### Table of maximum gap near the Fermi level, change in volume per atom and distance to the site's neighbours, point defects in crystals that contain germanium

This table covers 7 point defects in crystals that contain germanium. The columns give maximum gap near the Fermi level, change in volume per atom and distance to the site's neighbours, calculated with LDA in GPAW 26.7.0.

<table>
<tr><th>crystal</th><th>crystal structure</th><th>defect</th><th>max. gap near the Fermi level (eV)</th><th>change in volume (%)</th><th>mean distance to neighbours (Å)</th></tr>
<tr><td>Si7Ge</td><td>R3m</td><td>Sb-doped, cell of 32 atoms</td><td>0.33</td><td>1.04</td><td>2.537</td></tr>
<tr><td>GeO2</td><td>P3_221</td><td>11.1% Al</td><td>3.25</td><td>0.54</td><td>1.751</td></tr>
<tr><td>Si4Ge5Sn</td><td>I-4</td><td>Ga-doped, cell of 30 atoms</td><td>0.37</td><td>0.47</td><td>2.422</td></tr>
<tr><td>Si5Ge3</td><td>P-43m</td><td>Ga-doped, cell of 32 atoms</td><td>0.29</td><td>0.38</td><td>2.402</td></tr>
<tr><td>Si7Ge3</td><td>Cm</td><td>As-doped, cell of 30 atoms</td><td>0.46</td><td>0.09</td><td>2.420</td></tr>
<tr><td>Si3Ge</td><td>C2/m</td><td>25% P</td><td>0.23</td><td>−1.99</td><td>2.349</td></tr>
<tr><td>NaGe3P3</td><td>Pmc2_1</td><td>Li-doped, cell of 28 atoms</td><td>0.81</td><td>−2.56</td><td>2.854</td></tr>
</table>

No clear link between the maximum gap near the Fermi level and the distance to the site's neighbours appears here. The maximum gap near the Fermi level is largest for GeO2 with 11.1% Al (3.25 eV) and smallest for Si3Ge with 25% P (0.23 eV).